The values in the table below are the change in volume per atom, distance to the site's neighbours and density of states near the Fermi level of 12 point defects in crystals that contain titanium, calculated with PBEsol using the unnamed plane-wave code.

| crystal | crystal structure | defect | change in volume (%) | mean distance to neighbours (Å) | DOS within 0.4 eV of the Fermi level (states/eV per atom) |
|---|---|---|---|---|---|
| Ti3C2F | P-4m2 | 12.5% N | -1.6 | 2.1808 | 0.711 |
| Ti6Ni16Ge7 | Fm-3m | Mn-doped, cell of 29 atoms | -0.3 | 2.9055 | 0.726 |
| Zr2TiN3 | P-3m1 | Hf-doped, cell of 24 atoms | -0.2 | 2.2264 | 0.343 |
| Ti2GaN | P6_3/mmc | Zn-doped, cell of 32 atoms | 0.1 | 2.8712 | 0.424 |
| HfTiN2 | P-6m2 | W-doped, cell of 36 atoms | 0.1 | 2.1325 | 0.300 |
| TiAlCo2 | Heusler | Ni-doped, cell of 32 atoms | 0.2 | 2.5043 | 0.622 |
| TiTa2Nb2N5 | C2/m | 5% O | 0.4 | 2.3246 | 0.362 |
| TiN | rock salt | Pd-doped, cell of 54 atoms | 1.0 | 2.2841 | 0.380 |
| TiAl3 | I4/mmm | 4.17% In | 1.4 | 2.8625 | 0.394 |
| TiPt8 | I4/mmm | 12.5% Au | 1.5 | 2.8043 | 0.804 |
| TiCoMo | Ima2 | Pt-doped, cell of 24 atoms | 2.3 | 2.5776 | 1.058 |
| HfTi4N4 | I4/m | Bi-doped, cell of 36 atoms | 3.5 | 2.3983 | 0.460 |

As far as this table goes, the change in volume per atom shows no clear dependence on the density of states near the Fermi level.